Density, formation energy and mean nearest-neighbour distance of crystals that contain molybdenum

The entries in the table are the density, formation energy and mean nearest-neighbour distance of 7 crystals that contain molybdenum, computed with PBE in VASP 6.6.1. The mean atomic mass is simply obtained from the formula, whereas the other values come from the calculations.

| crystal | structure | density (g/cm³) | mean atomic mass (u) | formation energy (eV/atom) | mean nearest-neighbour distance (Å) |
|---|---|---|---|---|---|
| WMo | Imma | 14.54 | 139.90 | -0.01 | 2.7476 |
| MoAs | Pnma | 8.62 | 85.44 | -0.23 | 2.5507 |
| HfVMoC2 | R3m | 9.55 | 69.88 | -0.49 | 2.1323 |
| Nb5MoN6 | Cmmm | 8.34 | 53.71 | -0.85 | 2.1823 |
| ZrHfTiMoSi8 | P2 | 5.85 | 53.18 | -0.50 | 2.5611 |
| CaHfMoO6 | F-43m | 5.44 | 45.61 | -2.70 | 2.0294 |
| CsLiMoO4 | I-4 | 3.34 | 42.83 | -2.24 | 2.0093 |

Crystals with a higher formation energy tend to have a larger mean nearest-neighbour distance as well, although the trend is not without exceptions. The trend does not hold for MoAs and ZrHfTiMoSi8. With -0.23 eV/atom, MoAs has the higher formation energy (against -0.50 eV/atom for ZrHfTiMoSi8), but its mean nearest-neighbour distance is smaller: 2.5507 Å against 2.5611 Å. Of the crystals listed, WMo has the largest mean nearest-neighbour distance, 2.7476 Å, and CsLiMoO4 the smallest, 2.0093 Å.